The table below gathers 12 crystals that contain nitrogen and gives their bulk modulus and refractive index, all calculated with PBEsol in Quantum ESPRESSO.

| crystal | structure | bulk modulus (GPa) | long-wavelength refractive index |
|---|---|---|---|
| GaN | NiAs type | 219.48 | 2.975 |
| Sc2InN3 | Immm | 196.99 | 3.077 |
| YScInN3 | P3m1 | 182.58 | 3.062 |
| ScAl2GaN4 | Pm | 179.83 | 2.356 |
| CaSiN2 | I-42d | 142.78 | 2.251 |
| YAlN2 | P3m1 | 138.20 | 2.501 |
| Hf5GeN8 | Pm | 130.02 | 2.563 |
| Al3P2N | Cmc2_1 | 114.39 | 2.854 |
| MgCN2 | R-3m | 102.40 | 1.852 |
| Li2CN2 | I4/mmm | 51.63 | 1.661 |
| RbN3 | P4/mmm | 20.46 | 1.593 |
| KN3 | R-3m | 18.52 | 1.496 |

The bulk modulus spans a range from 18.52 GPa for KN3 up to 219.48 GPa for GaN. In most cases, the crystals with the higher bulk modulus are also the ones with the higher refractive index. The comparison between ScAl2GaN4 and Al3P2N breaks the pattern. The bulk modulus is 179.83 GPa for ScAl2GaN4 and 114.39 GPa for Al3P2N, but the refractive index of ScAl2GaN4, 2.356, is lower than the 2.854 found for Al3P2N. The same kind of departure appears for CaSiN2 and Hf5GeN8. Here CaSiN2 is the crystal with the higher bulk modulus, at 142.78 GPa rather than 130.02 GPa, but its refractive index, 2.251, is lower than the 2.563 of Hf5GeN8. YScInN3 and ScAl2GaN4 are almost identical in bulk modulus, at 182.58 GPa and 179.83 GPa, yet their refractive index differs clearly: 3.062 against 2.356. Taken as a group, the 3 crystals that contain scandium reach an average bulk modulus of 186.47 GPa, whereas the rest average 104.21 GPa.